Listed here are 12 point defects in crystals that contain platinum, each with its change in volume per atom and density of states near the Fermi level as calculated in the unnamed code at the PBEsol level.

```
crystal,crystal structure,defect,change in volume (%),DOS within 0.4 eV of the Fermi level (states/eV per atom)
Pt2Si3,P6_3/mmc,"Ga-doped, cell of 40 atoms",0.264,0.3
Ag3Pt,Cu3Au type,"Ir-doped, cell of 32 atoms",-0.169,0.4
Ni3Pt2Ru,C2/m,5.56% Cu,0.136,1.5
Mn2PtRuP2,Pmn2_1,25% Co,-0.867,0.5
ZrPtSi2,Pmn2_1,"Cu-doped, cell of 32 atoms",-0.582,0.3
PtMo3,Pm-3n,"W-doped, cell of 32 atoms",0.082,1.0
SrPt3P,P4/nmm,"Ba-doped, cell of 30 atoms",1.102,0.4
Fe3Co5Pt8,Amm2,20% Mn,1.125,1.0
LiZn3CdPt3,P-4m2,"Au-doped, cell of 32 atoms",1.375,0.3
Zr2PtIr3Si4,P-4m2,"Hf-doped, cell of 30 atoms",-0.154,0.4
TiPt3,Cu3Au type,"Co-doped, cell of 32 atoms",-1.001,0.6
Pt4Si3Ge,Pm,"Al-doped, cell of 32 atoms",0.175,0.2
```

In this table the density of states near the Fermi level and the change in volume per atom show no clear relation to each other. The change in volume per atom ranges from -1.001 % for Co-doped TiPt3 up to 1.375 % for Au-doped LiZn3CdPt3.